For 7 point defects in crystals that contain tin, the table reports distance to the site's neighbours and change in volume per atom. All entries come from PBEsol calculations run in VASP.

```
crystal    crystal structure                      defect  mean distance to neighbours (Å)  change in volume (%)
ZrSn3O8                 Immm  Si-doped, cell of 24 atoms                             1.87                 −4.58
Ag3Au3Sn2              P-6m2                      25% Bi                             3.02                  2.24
Cu3AuSn4                Cmce                    6.25% In                             2.75                 −0.32
Zn3Pt3Sn2               Pmm2                    16.7% Al                             2.87                  0.58
SnC              zinc blende   N-doped, cell of 32 atoms                             2.20                  0.13
GeSn3O8                 Pmmm  Al-doped, cell of 24 atoms                             1.96                 −2.91
Si5GeSn2                  Cm                      10% Al                             2.49                  1.25
```

Ag3Au3Sn2 with 25% Bi has the largest change in volume per atom in the table, at 2.24 %, and Si-doped ZrSn3O8 the smallest, at −4.58 %. As a rule, though not always, the entries with a larger distance to the site's neighbours also show a larger change in volume per atom. Cu3AuSn4 with 6.25% In and N-doped SnC run against this tendency: Cu3AuSn4 with 6.25% In has the larger distance to the site's neighbours of the two (2.75 Å against 2.20 Å), yet its change in volume per atom is smaller (−0.32 % against 0.13 %).